### Table of density and volume per atom for crystals of space group P-3m1

We calculated the density and volume per atom of 14 crystals of space group P-3m1 with PBE, using VASP 6.6.1. The table collects the results. Mean atomic mass is given for reference. It is determined by the formula, not computed.

| crystal | mean atomic mass (u) | density (g/cm³) | volume per atom (Å³) |
|---|---|---|---|
| TiWN2 | 65 | 10.8 | 10.0 |
| Na2Pd | 51 | 3.7 | 22.7 |
| Hf7S | 160 | 12.4 | 21.5 |
| Li3Os | 53 | 5.8 | 15.1 |
| Ru3N2 | 66 | 9.9 | 11.2 |
| TiGeSe4 | 73 | 4.8 | 25.2 |
| Sc3SbP2 | 53 | 3.7 | 23.7 |
| SrWN2 | 75 | 9.4 | 13.2 |
| Na2Se3 | 57 | 3.3 | 28.5 |
| Ti2Se3 | 67 | 5.1 | 21.5 |
| Al2Cu | 39 | 4.4 | 14.8 |
| Au2S3 | 98 | 8.0 | 20.4 |
| SrLi6 | 18 | 1.1 | 26.9 |
| PdPt2S6 | 77 | 5.5 | 23.2 |

The volume per atom ranges from 10.0 Å³ for TiWN2 up to 28.5 Å³ for Na2Se3. Crystals with a higher density mostly have a smaller volume per atom. Hf7S and Al2Cu go against this. Hf7S has the higher density, 12.4 g/cm³ to 4.4 g/cm³, while its volume per atom of 21.5 Å³ is larger than the 14.8 Å³ of Al2Cu. Why is Hf7S denser than Al2Cu when its atoms take up more room? Density is mean atomic mass divided by volume per atom. The mean atomic mass of Hf7S is 160 u, against 39 u for Al2Cu, and that difference outweighs the larger volume. Averaged over the 3 crystals that contain nitrogen, the volume per atom is 11.5 Å³. Over the remaining ones it is 22.1 Å³. PBE tends to give slightly larger volumes than measured. The densities are then slightly too low.